# Films with (11-20) faces that contain antimony: minimum direct gap, electron affinity and ionisation energy

Calculated with HSE06 in VASP, the minimum direct gap, electron affinity and ionisation energy of 18 films with (11-20) faces that contain antimony are collected in the table below. Relaxation of the crystal structures had been done beforehand with r2SCAN.

| crystal | crystal structure | film | minimum direct gap (eV) | electron affinity (eV) | ionisation energy (eV) |
|---|---|---|---|---|---|
| LiSbO3(11-20) | R-3 | 7.8 Å | 3.811 | 4.7 | 8.533 |
| NaSbO3(11-20) | R-3 | 10.7 Å | 3.817 | 4.4 | 8.253 |
| Al4SbAsP2(11-20) | R3m | 4.1 Å | 2.693 | 3.4 | 6.108 |
| B5SbAs4(11-20) | R3m | 3.4 Å | 2.170 | 3.9 | 5.811 |
| Al4Sb3As(11-20) | R3m | 4.3 Å | 2.368 | 3.5 | 5.747 |
| AlGa2SbAs2(11-20) | P3m1 | 4.1 Å | 2.299 | 3.5 | 5.662 |
| Al3SbAs2(11-20) | P3m1 | 8.3 Å | 1.887 | 4.0 | 5.552 |
| Al2GaSb3(11-20) | P3m1 | 4.3 Å | 2.056 | 3.5 | 5.487 |
| GaHgSbTe(11-20) | R3m | 4.4 Å | 2.176 | 3.6 | 5.470 |
| In5Sb3As2(11-20) | R3m | 4.5 Å | 2.048 | 3.5 | 5.302 |
| InSb(11-20) | wurtzite | 6.9 Å | 1.682 | 4.0 | 5.293 |
| AlGa2Sb2As(11-20) | P3m1 | 6.4 Å | 0.988 | 4.5 | 5.289 |
| Al3Ga2Sb4P(11-20) | R3m | 8.5 Å | 1.821 | 3.9 | 5.247 |
| Ga3In2SbAs4(11-20) | R3m | 8.4 Å | 1.631 | 3.6 | 5.240 |
| Al3Ga2Sb5(11-20) | R3m | 8.7 Å | 1.806 | 3.8 | 5.133 |
| Ga4BSb2As3(11-20) | R3m | 8.0 Å | 1.337 | 4.0 | 5.102 |
| GaInSb2(11-20) | R3m | 9.1 Å | 1.467 | 3.7 | 4.932 |
| CaZrNi2Sb2(11-20) | R3m | 8.7 Å | 0.754 | 3.3 | 3.954 |

The ionisation energy and the minimum direct gap tend to rise together: crystals with a higher ionisation energy mostly show a larger minimum direct gap. An exception is AlGa2Sb2As(11-20) against Al3Ga2Sb5(11-20): AlGa2Sb2As(11-20) has the higher ionisation energy of the two (5.289 eV against 5.133 eV), yet its minimum direct gap of 0.988 eV is smaller than that of Al3Ga2Sb5(11-20) (1.806 eV). The ionisation energy ranges from 3.954 eV for CaZrNi2Sb2(11-20) to 8.533 eV for LiSbO3(11-20).